We used CP2K 2026.2 with LDA to calculate the minimum direct gap and electron affinity of 13 films with (010) faces that contain nitrogen. The table shows the values. Structural relaxation had been done with PBEsol before these calculations.

| crystal | crystal structure | film | minimum direct gap (eV) | electron affinity (eV) |
|---|---|---|---|---|
| YGa2InN4(010) | – | 12 Å, Y at the surface | 0.7 | 2.64 |
| ScGa2InN4(010) | – | 12 Å, Sc at the surface | 1.0 | 2.78 |
| MgSiN2(010) | Pna2_1 | 9.7 Å | 3.2 | 2.98 |
| Sc2InN3(010) | Immm | 4.5 Å | 1.6 | 3.14 |
| B4PN3(010) | Cm | 5.4 Å | 2.5 | 3.41 |
| Y2Sc2InN5(010) | Immm | 9.3 Å | 0.7 | 3.42 |
| GaAl3N4(010) | Cm | 6.3 Å | 2.6 | 3.55 |
| Si2N2O(010) | Cmc2_1 | 11.0 Å | 3.4 | 3.61 |
| TiSiN2O(010) | Cc | 8.7 Å | 1.7 | 3.71 |
| Ga3AlN4(010) | Cm | 6.3 Å | 2.1 | 4.17 |
| ScInN2(010) | C2/m | 6.5 Å | 0.3 | 4.41 |
| ZnGeN2(010) | P2_1/c | 6.4 Å | 1.7 | 4.51 |
| GaPN2O(010) | Cm | 17.6 Å | 3.1 | 4.68 |

In this set, the minimum direct gap does not follow the electron affinity in any clear way. The minimum direct gap ranges from 0.3 eV for ScInN2(010) to 3.4 eV for Si2N2O(010). The mean minimum direct gap is 0.9 eV over the 5 crystals that contain indium and 2.5 eV over the remaining ones.